Fermi velocity and density of states near the Fermi level calculated for elemental crystals

The table lists the Fermi velocity and density of states near the Fermi level of 8 elemental crystals, as calculated with LDA in PySCF 2.15.1. The calculations were performed on structures previously relaxed at the r2SCAN level.

| crystal | mean Fermi velocity (×10⁵ m/s) | DOS within 0.2 eV of the Fermi level (states/eV per atom) |
|---|---|---|
| Al (P6_3/mmc) | 12.834 | 0.400 |
| Ir (fcc) | 8.411 | 0.842 |
| Zr (fcc) | 4.811 | 1.524 |
| W (fcc) | 4.921 | 1.214 |
| La (bcc) | 3.212 | 2.684 |
| Au (fcc) | 13.638 | 0.282 |
| Sn (I4/mmm) | 14.899 | 0.545 |
| Au (R-3m) | 13.012 | 0.290 |

Among the crystals listed, La has the highest density of states near the Fermi level, at 2.684 states/eV per atom, and Au (fcc) the lowest, at 0.282 states/eV per atom. The Fermi velocity is mostly lower where the density of states near the Fermi level is higher. Against this trend, the Fermi velocity of Sn (14.899 ×10⁵ m/s) is higher than that of Au (R-3m) (13.012 ×10⁵ m/s), even though the density of states near the Fermi level of Sn (0.545 states/eV per atom) is higher than that of Au (R-3m) (0.290 states/eV per atom).